# Crystals that contain titanium and their calculated mean nearest-neighbour distance, maximum zone-centre phonon frequency without LO shift, density and minimum optical phonon frequency

The following table reports the mean nearest-neighbour distance, maximum zone-centre phonon frequency without LO shift, density and minimum optical phonon frequency of 11 crystals that contain titanium. All values were computed at the MACE-MPA-0 level with MACE 0.3.16.

| crystal | structure | mean nearest-neighbour distance (Å) | max. phonon at Γ, no LO shift (cm⁻¹) | density (g/cm³) | min. optical phonon at Γ (cm⁻¹) |
|---|---|---|---|---|---|
| DyTiSi | P4/nmm | 2.78 | 289 | 6.6 | 92.3 |
| Ti4Ni3PtSi4 | Pm | 2.42 | 378 | 6.8 | 107.2 |
| ZrTi7Si8 | Pmmm | 2.60 | 382 | 4.5 | -56.9 |
| TiWSi4 | Cmmm | 2.60 | 398 | 7.1 | 136.6 |
| Ti2MoN3 | P-3m1 | 2.11 | 494 | 6.6 | 104.2 |
| Hf2TiMoO8 | Pm | 2.02 | 658 | 7.7 | 28.2 |
| Hf2Ti3O10 | C2/m | 2.08 | 662 | 7.3 | -175.9 |
| HfTiPb2O6 | Pmm2 | 2.06 | 690 | 8.8 | -48.3 |
| SrTiGa2O6 | P4/mmm | 2.05 | 767 | 5.5 | -316.2 |
| HfTi2SiO8 | Pmm2 | 1.90 | 793 | 5.1 | -109.3 |
| HfTi2Pb3O9 | Cmmm | 2.11 | 797 | 8.7 | -179.9 |

Of all entries, TiWSi4 shows the highest minimum optical phonon frequency, 136.6 cm⁻¹, and SrTiGa2O6 the lowest, -316.2 cm⁻¹. The data indicate an inverse tendency: where the maximum zone-centre phonon frequency without LO shift is higher, the minimum optical phonon frequency is mostly lower. Not all crystals follow this pattern. The maximum zone-centre phonon frequency without LO shift is higher for TiWSi4 (398 cm⁻¹) than for DyTiSi (289 cm⁻¹), whereas the minimum optical phonon frequency of TiWSi4 (136.6 cm⁻¹) is higher than that of DyTiSi (92.3 cm⁻¹).

Where a phonon frequency in the table is negative, it stands for an imaginary frequency. This implies that the structure is unstable in the form in which it was computed. These results do not imply that all of the crystals can be prepared. Calculations of this kind are silent on that question, and some of the structures are hypothetical.